### Calculated shear modulus and mean nearest-neighbour distance for crystals of space group P-1 that contain oxygen

The table lists the shear modulus and mean nearest-neighbour distance of 10 crystals of space group P-1 that contain oxygen, calculated with PET-OMat-S in UPET.

```
crystal       shear modulus (GPa)  mean nearest-neighbour distance (Å)
Y4Ti2MnCuO12                64.64                               2.0256
TaNbMo2O8                  100.93                               2.0243
Ir2WMoO8                    86.34                               2.0068
HfTi2VO8                   105.88                               1.9677
CrCoPt2O4                   93.67                               1.9568
NaTaH3O                     27.94                               1.9532
MgMnW2O8                    62.39                               1.9239
Li2CuMo2O8                  41.55                               1.8619
WMoO6                       37.19                               1.8128
CaV4CuO12                   25.20                               1.7789
```

Crystals with a larger mean nearest-neighbour distance mostly have a higher shear modulus as well. The tendency does not hold for Y4Ti2MnCuO12 and HfTi2VO8. Although Y4Ti2MnCuO12 has a larger mean nearest-neighbour distance (2.0256 Å against 1.9677 Å), its shear modulus of 64.64 GPa is lower than the 105.88 GPa of HfTi2VO8.